Below are 7 films that contain silicon. For each, ionisation energy, minimum direct gap and electron affinity were calculated with RPBE, using GPAW. These calculations start from structures relaxed with another method, PBE.

<table>
<tr><th>crystal</th><th>crystal structure</th><th>film</th><th>ionisation energy (eV)</th><th>minimum direct gap (eV)</th><th>electron affinity (eV)</th></tr>
<tr><td>SiO2(010)</td><td>Cc</td><td>4.4 Å</td><td>7.86</td><td>5.88</td><td>2.0</td></tr>
<tr><td>SiC(110)</td><td>zinc blende</td><td>6.2 Å, H-capped</td><td>5.02</td><td>2.58</td><td>2.4</td></tr>
<tr><td>SiGeSn2(11-20)</td><td>R3m</td><td>4.3 Å, H-capped</td><td>4.82</td><td>2.07</td><td>3.0</td></tr>
<tr><td>Si3N4(0001)</td><td>P6_3/m</td><td>5.9 Å</td><td>5.82</td><td>2.23</td><td>3.6</td></tr>
<tr><td>SiGeN2O(001)</td><td>P2_1</td><td>9.7 Å</td><td>6.32</td><td>2.83</td><td>3.7</td></tr>
<tr><td>SiGeO4(110)</td><td>C222_1</td><td>10.2 Å</td><td>7.99</td><td>4.16</td><td>3.9</td></tr>
<tr><td>Si2GeC(11-20)</td><td>P3m1</td><td>8.7 Å</td><td>4.40</td><td>0.28</td><td>4.2</td></tr>
</table>

SiGeO4(110) has the highest ionisation energy in the table, 7.99 eV. The lowest ionisation energy belongs to Si2GeC(11-20), with 4.40 eV. Crystals with a higher ionisation energy mostly have a larger minimum direct gap as well. Si3N4(0001) does not follow this. Its ionisation energy is higher than that of SiC(110), 5.82 eV against 5.02 eV. Yet its minimum direct gap is smaller: 2.23 eV against 2.58 eV. Split the table by whether the crystals contain oxygen. The 3 that do have a mean ionisation energy of 7.39 eV. The others have a mean of 5.02 eV.